Films that contain ruthenium: computed density of states near the Fermi level, surface energy and work function

Below are 11 films that contain ruthenium with their density of states near the Fermi level, surface energy and work function. The values were calculated with PBEsol, using GPAW 26.7.0.

```
crystal         crystal structure    film  DOS within 0.2 eV of the Fermi level (states/eV per atom)  surface energy (J/m²)  work function (eV)
RuRe(11-20)                  R-3m   9.5 Å                                                       1.02                    3.3                 4.4
TiTaCoRu(110)                P4mm   6.4 Å                                                       0.77                    2.4                 4.6
ZrRu(110)               CsCl type  13.7 Å                                                       0.62                    2.3                 4.2
CoRuSiGe(001)                P2_1   9.4 Å                                                       0.78                    2.1                 4.7
TiAlNiRu(110)                P4mm   6.4 Å                                                       0.48                    2.1                 4.7
AlGaNiRu(110)                P4mm   6.3 Å                                                       0.54                    1.9                 4.8
LaRu2P2(101)               I4/mmm   7.5 Å                                                       0.79                    1.7                 4.7
Al6CuRu2(100)                C2/m  12.5 Å                                                       0.37                    1.7                 4.0
Al4NiRu(11-20)               R-3m   4.0 Å                                                       0.72                    1.6                 4.4
Ru2N(11-20)                  R-3m   5.4 Å                                                       0.78                    1.3                 5.6
RuGe2(111)               fluorite  10.2 Å                                                       0.65                    0.9                 4.5
```

The work function does not follow the surface energy in any clear way in this set. Of the crystals in the table, RuRe(11-20) has the highest surface energy, 3.3 J/m², and RuGe2(111) the lowest surface energy, 0.9 J/m².